**Crystals of space group Pm that contain germanium and their volume per atom and density**

This table holds calculated values for 12 crystals of space group Pm that contain germanium. It gives their volume per atom and density. r2SCAN in VASP was used. The mean atomic mass is not a calculated result. It follows from the formula.

| crystal | volume per atom (Å³) | density (g/cm³) | mean atomic mass (u) |
|---|---|---|---|
| SiGe3Sn6 | 29.8 | 5.3 | 95.8 |
| ZrTi3Si2Ge2 | 16.1 | 5.6 | 54.5 |
| SiGeSn2 | 27.9 | 5.0 | 84.5 |
| PdRu3Ge4 | 15.0 | 9.7 | 87.5 |
| Ta2W2Si5Ge3 | 14.5 | 10.4 | 90.7 |
| Ni6Ir2Si3Ge | 11.8 | 10.5 | 74.5 |
| K6Au2Si3Ge5 | 29.9 | 3.7 | 67.2 |
| SiGe | 21.4 | 3.9 | 50.4 |
| In3Ge2BiTe8 | 31.0 | 6.6 | 122.8 |
| CoNi2PtGe4 | 13.9 | 9.9 | 82.7 |
| NiPtGe2 | 14.9 | 11.1 | 99.8 |
| Ni2Pd4GeSn2 | 15.6 | 10.1 | 94.8 |

The volume per atom is largest for In3Ge2BiTe8 (31.0 Å³) and smallest for Ni6Ir2Si3Ge (11.8 Å³). Crystals with a higher density mostly have a smaller volume per atom. Compare In3Ge2BiTe8 and SiGe. In3Ge2BiTe8 has a higher density, 6.6 g/cm³ against 3.9 g/cm³. Yet its volume per atom is larger, 31.0 Å³ against 21.4 Å³. In3Ge2BiTe8 has the larger volume per atom, yet it is denser than SiGe. The reason is its heavier atoms. The mean atomic mass is 122.8 u for In3Ge2BiTe8 and 50.4 u for SiGe. The mean volume per atom is 14.1 Å³ for the crystals that contain nickel. There are 4 of them. The mean for all other crystals is 23.2 Å³.